The values in the table below are the mean nearest-neighbour distance and surface energy of 13 films with (110) faces that contain phosphorus, calculated with PET-OMat-S using UPET.

| crystal | crystal structure | film | mean nearest-neighbour distance (Å) | surface energy (J/m²) |
|---|---|---|---|---|
| In3AsP2(110) | P4mm | 5.6 Å | 2.5779 | 0.282 |
| YPbPS(110) | P4/mmm | 5.8 Å | 2.7423 | 0.363 |
| In2AsP(110) | I-42d | 4.3 Å | 2.5525 | 0.416 |
| GaInP2(110) | I-42d | 6.0 Å | 2.4053 | 0.683 |
| Ga2AsP(110) | C2/m | 7.6 Å | 2.3924 | 0.704 |
| GaP(110) | zinc blende | 9.7 Å | 2.3639 | 0.750 |
| ZnGeP2(110) | I-42d | 5.8 Å | 2.3191 | 0.763 |
| AlP(110) | zinc blende | 15.5 Å | 2.3635 | 0.890 |
| IrGeP(110) | Pmn2_1 | 10.1 Å | 2.3397 | 1.084 |
| WP2(110) | C2/m | 8.7 Å | 2.3752 | 1.295 |
| NaPN2(110) | I-42d | 10.5 Å | 1.8122 | 1.382 |
| MoAsP(110) | Cmc2_1 | 12.4 Å | 2.3666 | 1.506 |
| BP(110) | zinc blende | 11.2 Å | 1.9408 | 1.926 |

The surface energy tends to move opposite to the mean nearest-neighbour distance, in the sense that crystals whose mean nearest-neighbour distance is larger mostly have a lower surface energy. An example that does not follow the pattern is MoAsP(110), whose mean nearest-neighbour distance of 2.3666 Å exceeds the 2.3191 Å of ZnGeP2(110), while the surface energy of MoAsP(110) (1.506 J/m²) is higher than that of ZnGeP2(110) (0.763 J/m²).

The same happens with WP2(110) and GaP(110). At 2.3752 Å, WP2(110) has a larger mean nearest-neighbour distance than GaP(110) (2.3639 Å), but its surface energy (1.295 J/m²) is still higher than that of GaP(110) (0.750 J/m²). The surface energy ranges from 0.282 J/m² for In3AsP2(110) up to 1.926 J/m² for BP(110). Ga2AsP(110) and MoAsP(110) have nearly the same mean nearest-neighbour distance, 2.3924 Å and 2.3666 Å, yet their surface energies differ clearly, at 0.704 J/m² and 1.506 J/m². Among the crystals that contain indium, of which there are 3, the mean surface energy comes to 0.460 J/m². The other crystals have a mean of 1.066 J/m².